## Minimum optical phonon frequency and density of crystals that contain lithium

Using MACE with MACE-MPA-0, the minimum optical phonon frequency and density were calculated for 8 crystals that contain lithium. The table below shows what came out. The mean atomic mass in the table comes from the formula of each crystal, not from the calculations.

| crystal | min. optical phonon at Γ (cm⁻¹) | density (g/cm³) | mean atomic mass (u) |
|---|---|---|---|
| LiZr2Hf (Pmm2) | 33.8 | 7.094 | 92.0 |
| Li2Ta2CdO7 (I4/mmm) | -61.2 | 6.815 | 50.0 |
| LiInO (P4_222) | -213.2 | 4.471 | 45.9 |
| LiGaPtCl6 (P-31c) | -119.6 | 4.221 | 53.8 |
| LiSnP (P4/nmm) | 49.1 | 3.829 | 52.2 |
| LiZr2PO6 (P4/mmm) | -392.3 | 3.754 | 31.6 |
| Li3YBr6 (Fm-3m) | -189.3 | 2.943 | 58.9 |
| LiGaS2 (I-42d) | 115.0 | 2.839 | 35.2 |

Of all the crystals in the table, LiGaS2 has the highest minimum optical phonon frequency, at 115.0 cm⁻¹, and LiZr2PO6 has the lowest minimum optical phonon frequency, at -392.3 cm⁻¹. If we compare the mean atomic mass with the minimum optical phonon frequency, no clear pattern appears. Knowing one of them here does not tell us much about the other.

When you read the table, look out for negative numbers. They stand for imaginary frequencies, and an imaginary frequency means the structure is not stable as it is.